Calculated values of defect formation energy and maximum gap near the Fermi level for point defects in crystals that contain arsenic

Calculations with r2SCAN in GPAW 26.7.0 were carried out for 7 point defects in crystals that contain arsenic. The resulting defect formation energy and maximum gap near the Fermi level are summarized in the table.

```
crystal     crystal structure                                             defect  defect formation energy (eV)  max. gap near the Fermi level (eV)
In2AsP                  P-4m2                 In-on-P antisite, cell of 32 atoms                         2.475                               0.238
AlInAs2                   R3m                  In interstitial, cell of 29 atoms                         3.825                               0.539
Ga3In2As5                Imm2                  Ga interstitial, cell of 31 atoms                         2.904                               0.554
Si3As4                  P-43m                       Si vacancy, cell of 27 atoms                         1.003                               0.735
Al2GaSb2As               Imm2                Sb-on-As antisite, cell of 30 atoms                         0.532                               0.945
As2Te3                      –  Te vacancy (site 2 of 2), sheet, cell of 29 atoms                         0.623                               1.260
LiMgAs           half-Heusler                Li-on-Mg antisite, cell of 48 atoms                         0.984                               1.784
```

In most cases, the defect formation energy is lower where the maximum gap near the Fermi level is larger. Counter to the trend, the Li-on-Mg antisite in LiMgAs shows a defect formation energy of 0.984 eV, which is higher than the 0.532 eV found for the Sb-on-As antisite in Al2GaSb2As, even though the Li-on-Mg antisite in LiMgAs has the larger maximum gap near the Fermi level (1.784 eV against 0.945 eV). For the remaining crystals the mean defect formation energy is 0.785 eV, whereas for the 3 crystals that contain indium it is 3.068 eV. The defect formation energy is highest for the In interstitial in AlInAs2 (3.825 eV) and lowest for the Sb-on-As antisite in Al2GaSb2As (0.532 eV). Neutral defects are assumed throughout, and atoms added or removed are taken from or given to the pure elements.